For 9 crystals of the CsCl type, the volume per atom, Fermi velocity and density below were calculated with WC in GPAW 26.7.0. Unlike the other columns, the mean atomic mass comes from the formula, not from the calculations.

```
crystal	mean atomic mass (u)	volume per atom (Å³)	mean Fermi velocity (×10⁵ m/s)	density (g/cm³)
HfCo	118.71	15.3	3.6	12.86
FePd	81.13	13.7	2.8	9.86
CoSn	88.82	15.0	2.4	9.80
PbSe	143.09	25.4	5.3	9.36
ZrRh	97.07	17.4	5.6	9.29
GaAg	88.80	17.0	11.6	8.68
SnSe	98.84	23.4	7.5	7.01
LaZn	102.14	25.2	4.3	6.74
TiCu	55.71	14.1	2.9	6.55
```

Crystals with a higher mean atomic mass mostly have a larger volume per atom. HfCo and ZrRh go against it. Although the mean atomic mass of HfCo (118.71 u) is higher than that of ZrRh (97.07 u), its volume per atom (15.3 Å³) is smaller than the 17.4 Å³ of ZrRh. The volume per atom ranges from 13.7 Å³ for FePd to 25.4 Å³ for PbSe. Compare ZrRh (mean atomic mass 97.07 u, volume per atom 17.4 Å³) with SnSe (mean atomic mass 98.84 u, volume per atom 23.4 Å³): close in mean atomic mass, clearly apart in volume per atom.